Calculated values (PBEsol, VASP) of the densities are listed for 12 crystals that contain copper. Unlike the other columns, the mean atomic mass is not a result of the calculations but of the formula.

| crystal | structure | density (g/cm³) | mean atomic mass (u) |
|---|---|---|---|
| InCu5 | P-6m2 | 8.945 | 72.09 |
| Sc2Hf2CuAg3 | I4mm | 9.374 | 104.26 |
| AlCu5 | P-62m | 8.107 | 57.45 |
| Eu2CuAgP2 | P-6m2 | 7.534 | 89.55 |
| Sr2Tl2CuO6 | Cmce | 7.829 | 67.59 |
| Al7Cu | P-6m2 | 3.365 | 31.55 |
| TaAlCu | Cmmm | 10.209 | 90.49 |
| Cu2Au2BiSb | I4mm | 12.485 | 141.96 |
| NiCu2 | fluorite | 7.866 | 61.93 |
| Al6CoCu | P-6m2 | 4.078 | 35.55 |
| Fe2CoCuB4 | Imm2 | 7.328 | 34.68 |
| Al2CuPt3 | P4/mmm | 14.013 | 117.12 |

Crystals with a higher mean atomic mass mostly have a higher density as well. An exception: the mean atomic mass of Eu2CuAgP2 is higher than that of AlCu5 (89.55 u against 57.45 u), but its density is lower (7.534 g/cm³ against 8.107 g/cm³). Eu2CuAgP2 is less dense than AlCu5 because its atoms occupy more space (19.7 Å³ against 11.8 Å³ per atom). This outweighs the higher mean atomic mass of Eu2CuAgP2.

The calculations say nothing about whether every one of these crystals can be made. Some have only been described on paper.